Computed values of mean nearest-neighbour distance, ionisation energy and electron affinity for films that contain antimony

The table below lists the mean nearest-neighbour distance, ionisation energy and electron affinity of 8 films that contain antimony. All values were calculated with PBEsol using VASP.

```
crystal              crystal structure                     film  mean nearest-neighbour distance (Å)  ionisation energy (eV)  electron affinity (eV)
NaZnSb(100)                     P4/nmm                    4.4 Å                                2.757                     3.3                     3.0
Mg5Si5Sb2As8(11-20)                  –  10 Å, Sb at the surface                                2.400                     4.6                     4.3
Ga3SbAsP(010)                       Cm                    8.1 Å                                2.405                     4.9                     4.1
CdSb(001)                         Pbca                   17.1 Å                                2.787                     4.4                     4.0
Ga4SbAsN2(11-20)                     –   7 Å, Sb at the surface                                2.053                     4.7                     4.2
Na3Li2Zn5Sb5(100)                    –  11 Å, Li at the surface                                2.781                     4.1                     4.1
Ga3SbAs2(100)                       C2                   18.5 Å                                2.478                     4.7                     4.2
AlGaSbP(11-20)                       –   8 Å, Sb at the surface                                2.390                     4.2                     4.2
```

The electron affinity and the mean nearest-neighbour distance are broadly related in the opposite sense, a larger electron affinity usually going with a smaller mean nearest-neighbour distance. An exception is provided by Mg5Si5Sb2As8(11-20) and Ga4SbAsN2(11-20). The electron affinity is larger for Mg5Si5Sb2As8(11-20), at 4.3 eV compared with 4.2 eV, yet the mean nearest-neighbour distance of Mg5Si5Sb2As8(11-20) is larger, at 2.400 Å compared with 2.053 Å.

The largest electron affinity in the table is found for Mg5Si5Sb2As8(11-20) (4.3 eV), and the smallest electron affinity for NaZnSb(100) (3.0 eV). A mean electron affinity of 4.2 eV is obtained for the 4 crystals that contain arsenic, as compared with 3.8 eV for the others.